None of the numbers below were measured. The minimum direct gap and effective electron mass of these 7 crystals that contain silicon were calculated with LDA+U in SIESTA. For the geometry, an earlier relaxation with r2SCAN was used. Mean atomic masses need no calculations of this kind, since the formula fixes them.

\begin{tabular}{lrrr}
\hline
crystal & minimum direct gap (eV) & electron mass (mₑ) & mean atomic mass (u) \\
\hline
TiSi2GeO8 (P-1) & 1.93 & 1.62 & 25.4 \\
SiGe3O8 (C2/m) & 2.12 & 0.30 & 31.2 \\
ZrSi2GeO8 (P-1) & 2.35 & 0.58 & 29.0 \\
Si2GeSnO8 (P-1) & 2.38 & 0.33 & 31.3 \\
HfSi2GeO8 (P-1) & 2.56 & 0.50 & 36.3 \\
SiGeO4 (I-4) & 4.96 & 1.14 & 27.5 \\
SiO2 (P6\_3/mmc) & 6.02 & 3.32 & 20.0 \\
\hline
\end{tabular}

No crystal in the table exceeds the effective electron mass of SiO2, at 3.32 mₑ, and none falls below that of SiGe3O8, at 0.30 mₑ. Look down the table and a trend appears: crystals whose mean atomic mass is higher usually have an effective electron mass that is smaller. HfSi2GeO8 and SiGe3O8 go against this trend. HfSi2GeO8 has the higher mean atomic mass (36.3 u against 31.2 u), yet its effective electron mass is larger, at 0.50 mₑ against 0.30 mₑ. In TiSi2GeO8 1.62 mₑ, ZrSi2GeO8 0.58 mₑ, HfSi2GeO8 0.50 mₑ, one element moves down its group while the rest stay the same, and each step lowers the effective electron mass.